### A comparison of formation energy and band gap across crystals of space group C2/c

For 6 crystals of space group C2/c, the formation energy and band gap were calculated with PBE, using VASP 6.6.1, and the results are collected in the following table. Unlike the other quantities, the mean atomic mass is not calculated but derived from the chemical formula.

| crystal | mean atomic mass (u) | formation energy (eV/atom) | band gap (eV) |
|---|---|---|---|
| AuSbS3 | 83 | -0.004 | 0.00 |
| Sr2Ca | 72 | 0.013 | 0.00 |
| Si5Ge3 | 45 | 0.015 | 0.60 |
| NaLiGe2 | 44 | 0.035 | 0.21 |
| Si2Ge | 43 | 0.024 | 0.41 |
| Li2WO3 | 41 | -1.976 | 0.00 |

Of the crystals listed, NaLiGe2 has the highest formation energy, at 0.035 eV/atom, and Li2WO3 the lowest formation energy, at -1.976 eV/atom. Crystals with a larger band gap tend, on the whole, to have a higher formation energy as well. One departure concerns Si5Ge3 and NaLiGe2. With a band gap of 0.60 eV, Si5Ge3 exceeds NaLiGe2 (0.21 eV), while its formation energy, at 0.015 eV/atom, is lower than that of NaLiGe2, at 0.035 eV/atom. The mean formation energy is 0.025 eV/atom among the 3 crystals that contain germanium and -0.656 eV/atom among those that do not.

It is generally found that PBE yields band gaps smaller than those measured.